## Calculated mean nearest-neighbour distance and formation energy of crystals that contain cadmium

PBE calculations in GPAW gave the mean nearest-neighbour distance and formation energy listed here for 9 crystals that contain cadmium. The mean atomic mass follows directly from the formula.

\begin{tabular}{lrrrr}
\hline
crystal & structure & mean nearest-neighbour distance (Å) & formation energy (eV/atom) & mean atomic mass (u) \\
\hline
ZnCdO2 & Cm & 2.051 & -1.183 & 52.45 \\
ZnCd4O5 & I4/m & 2.247 & -1.030 & 59.50 \\
Ca2ZnCdO4 & P4/mmm & 2.347 & -1.981 & 40.24 \\
CaZn6CdS8 & P-42m & 2.407 & -0.898 & 50.08 \\
MgCdGe2P4 & I-4 & 2.414 & -0.235 & 50.73 \\
Ga2Cd3Pt3 & Pmm2 & 2.625 & -0.256 & 132.74 \\
Cd6Te3Se2S & C2 & 2.748 & -0.369 & 103.94 \\
ZnCdPb6Se8 & P2/m & 2.867 & -0.511 & 128.30 \\
Cd2TeSe & P4/mmm & 2.962 & -0.348 & 107.85 \\
\hline
\end{tabular}

Broadly, formation energy and mean nearest-neighbour distance rise together, so a higher formation energy usually means a larger mean nearest-neighbour distance. Compare MgCdGe2P4 and ZnCdPb6Se8: the formation energy is −0.235 eV/atom against −0.511 eV/atom, so higher for MgCdGe2P4, but the mean nearest-neighbour distance of MgCdGe2P4, 2.414 Å, is smaller than the 2.867 Å of ZnCdPb6Se8. Cd2TeSe has the largest mean nearest-neighbour distance in the table, 2.962 Å, and ZnCdO2 the smallest, 2.051 Å.